## Crystals with the Heusler structure that contain ruthenium: formation energy and lattice parameter a

We calculated the formation energy and lattice parameter a of 10 crystals with the Heusler structure that contain ruthenium with PET-OMAD-S, using UPET, and the results are listed below.

```
crystal  formation energy (eV/atom)  a (Å)
Ga2IrRu                      -0.423  5.999
TaCuRu2                      -0.089  6.065
LiCd2Ru                       0.092  6.378
LuTiRu2                      -0.481  6.326
LiGa2Ru                      -0.343  5.982
AlCu2Ru                      -0.035  5.844
LiAl2Ru                      -0.465  5.972
TaAlRu2                      -0.707  6.120
LiIn2Ru                      -0.169  6.428
RuWGe2                        0.081  6.118
```

Knowing the lattice parameter a of one of these crystals tells you little about its formation energy. The formation energy ranges from -0.707 eV/atom for TaAlRu2 up to 0.092 eV/atom for LiCd2Ru.